Here are mean nearest-neighbour distance and density of states near the Fermi level for 12 crystals of space group C2/m. The calculations used PBEsol and were carried out in the unnamed plane-wave code. Unlike the other columns, the mean atomic mass needs no calculation. It is fixed by the formula.

| crystal | mean atomic mass (u) | mean nearest-neighbour distance (Å) | DOS within 0.2 eV of the Fermi level (states/eV per atom) |
|---|---|---|---|
| Mn2Fe3 | 55 | 2.390 | 1.3 |
| InAg | 111 | 2.867 | 0.3 |
| Ta2Nb3N5 | 71 | 2.149 | 0.4 |
| TiMoSi4 | 43 | 2.608 | 0.3 |
| Ti5Te2Se2 | 72 | 2.616 | 0.7 |
| HfTa2CrW2 | 160 | 2.699 | 0.5 |
| VP2 | 38 | 2.355 | 0.2 |
| NbW4Mo | 154 | 2.733 | 0.4 |
| HfTa4C5 | 96 | 2.220 | 0.3 |
| AgAu5 | 182 | 2.870 | 0.3 |
| Al5Cu3Ru2 | 53 | 2.501 | 0.4 |
| TaIr5 | 190 | 2.718 | 0.9 |

A higher mean atomic mass tends to go with a larger mean nearest-neighbour distance. HfTa4C5 and TiMoSi4 run against this tendency. The mean atomic mass of HfTa4C5 is higher, at 96 u against 43 u. Yet its mean nearest-neighbour distance is smaller, at 2.220 Å against 2.608 Å. The mean nearest-neighbour distance ranges from 2.149 Å for Ta2Nb3N5 to 2.870 Å for AgAu5.